The table lists the substitution energy, distance to the site's neighbours and change in volume per atom of 7 cerium-doped crystals that contain oxygen, which we calculate with PET-OMat-S in UPET 0.3.1.

```
crystal  crystal structure                      defect  substitution energy (eV)  mean distance to neighbours (Å)  change in volume (%)
LaAgO2                R-3m  Ce-doped, cell of 28 atoms                     -0.37                           2.3107                  -1.3
La2O3                P-3m1  Ce-doped, cell of 30 atoms                      0.16                           2.4741                  -0.6
ScInO3                 R3c  Ce-doped, cell of 40 atoms                     -4.69                           2.2787                   1.0
In2O3                 R-3c  Ce-doped, cell of 30 atoms                     -4.40                           2.3324                   2.2
HfO2                P2_1/c  Ce-doped, cell of 24 atoms                      1.03                           2.2813                   3.3
Al3InO6                 R3  Ce-doped, cell of 40 atoms                      1.71                           2.2528                   5.9
Al2O3                  R-3  Ce-doped, cell of 40 atoms                      1.32                           2.2457                   7.9
```

In most cases a larger change in volume per atom comes with a higher substitution energy. Ce-doped ScInO3 departs from this tendency. Its change in volume per atom is larger than that of Ce-doped LaAgO2 (1.0 % against -1.3 %), but its substitution energy is lower (-4.69 eV against -0.37 eV). Each defect is neutral, and its energy takes the pure elements as the source and sink of the exchanged atoms.